**Computed change in volume per atom and distance to the site's neighbours for point defects in crystals that contain selenium**

We calculated the change in volume per atom and distance to the site's neighbours of 9 point defects in crystals that contain selenium using PET-OMat-S+D3(BJ) as implemented in UPET, and the results are collected in the following table.

```
crystal        crystal structure                                            defect  change in volume (%)  mean distance to neighbours (Å)
SrMgSe2                     R-3m  25% Br, −1.5% biaxial strain in the (0001) plane                 10.12                            3.372
GaInTeSe                   P-6m2                                            25% Bi                  1.84                            2.998
SbSeI                       Pnma                        Te-doped, cell of 24 atoms                 -1.19                            2.988
ZrHf4Se10                  P-3m1                                          3.33% Sb                  0.21                            2.882
W3MoTe4Se4                  Pmm2                                            25% Bi                  0.75                            2.875
TiSe5                       Cmcm                                            10% Te                  2.12                            2.723
ScSbTeSe2                    R3m                        As-doped, cell of 35 atoms                 -1.43                            2.605
Ag2HgSiTe2Se2                 C2                        Al-doped, cell of 32 atoms                 -0.92                            2.597
ZrSe2                  CdI2 type                        Ti-doped, cell of 27 atoms                 -1.54                            2.587
```

The largest change in volume per atom in the table is found for SrMgSe2 with 25% Br, at 10.12 %, and the smallest for Ti-doped ZrSe2, at -1.54 %. In general, a larger change in volume per atom goes along with a larger distance to the site's neighbours in this set. For TiSe5 with 10% Te and Te-doped SbSeI the tendency does not hold. With 2.12 %, the change in volume per atom of TiSe5 with 10% Te is larger than the -1.19 % of Te-doped SbSeI, yet its distance to the site's neighbours, 2.723 Å, is smaller than 2.988 Å.